Using VASP and r2SCAN0, we calculated the band gaps for 8 crystals of space group P2/m, and the table shows the results. Before these calculations, the structures had been relaxed with PBEsol. The mean atomic mass is not a calculated result. It follows directly from each crystal's formula.

```
crystal      band gap (eV)  mean atomic mass (u)
RbMg4ScAs4             2.0                    53
RbYMg4As4              2.3                    57
RbLaMg4As4             2.4                    62
Y2ScGaN4               2.6                    44
GaIn3Cu4O8             2.8                    50
Y2Sc2AlInN6            2.9                    41
Y2ScInN4               2.9                    49
YScInN3                3.2                    48
```

- Of all the crystals here, YScInN3 has the largest band gap (3.2 eV) and RbMg4ScAs4 the smallest (2.0 eV).
- Here band gap and mean atomic mass pull in opposite directions. Where the band gap is larger, the mean atomic mass is usually lower.
- Not every crystal fits. RbLaMg4As4 has a band gap of 2.4 eV and RbMg4ScAs4 one of 2.0 eV, so the band gap of RbLaMg4As4 is larger. Yet the mean atomic mass of RbLaMg4As4 is higher: 62 u against 53 u.
- Among the 3 crystals that contain rubidium, the mean band gap is 2.2 eV. The remaining crystals average 2.9 eV.